Density of states near the Fermi level and maximum atomic spin moment for a set of films with (0001) faces

This table holds the density of states near the Fermi level and maximum atomic spin moment of 17 films with (0001) faces. All values were computed in FLEUR MaX-R8.1 at the PBE level. These values rest on structures relaxed earlier with PBEsol.

| crystal | crystal structure | film | DOS within 0.2 eV of the Fermi level (states/eV per atom) | max. spin moment of an atom (μB) |
|---|---|---|---|---|
| Fe3Ru2(0001) | – | 10 Å, Ru at the surface | 1.2 | 0.0 |
| Ni(0001) | hcp | 6.0 Å | 2.0 | 0.7 |
| NiPt2(0001) | – | 13 Å, Pt at the surface | 1.4 | 0.9 |
| Co3Ru(0001) | P6_3/mmc | 8.0 Å | 1.8 | 1.4 |
| CoCu(0001) | – | 8 Å, Cu at the surface | 0.5 | 1.6 |
| CoRu(0001) | – | 9 Å, Co at the surface | 1.3 | 1.6 |
| Co3Ni2(0001) | – | 10 Å, Ni at the surface | 1.2 | 1.7 |
| CoPd(0001) | – | 8 Å, Pd at the surface | 1.0 | 1.8 |
| Co(0001) | – | 8 Å, Co at the surface | 0.8 | 1.8 |
| Co3Pd2(0001) | – | 10 Å, Pd at the surface | 1.1 | 1.8 |
| Ti3Mn3Sn2(0001) | – | 8 Å, Ti at the surface | 0.9 | 1.8 |
| Co2Rh3(0001) | – | 11 Å, Co at the surface | 1.6 | 2.0 |
| FeCoIr(0001) | – | 12 Å, Ir at the surface | 1.3 | 2.1 |
| Fe3Sn(0001) | P6_3/mmc | 8.5 Å | 0.7 | 2.4 |
| FeCo(0001) | – | 8 Å, Fe at the surface | 1.2 | 2.4 |
| Mn3Sn(0001) | – | 8 Å, Mn at the surface | 1.1 | 2.6 |
| FeRh(0001) | – | 9 Å, Fe at the surface | 1.6 | 2.8 |

- The densities of states near the Fermi level do not follow the maximum atomic spin moments in any clear way in these data.
- The 3 crystals that contain ruthenium have a mean maximum atomic spin moment of 1.0 μB, the others one of 1.9 μB.
- The maximum atomic spin moment ranges from 0.0 μB for Fe3Ru2(0001) up to 2.8 μB for FeRh(0001).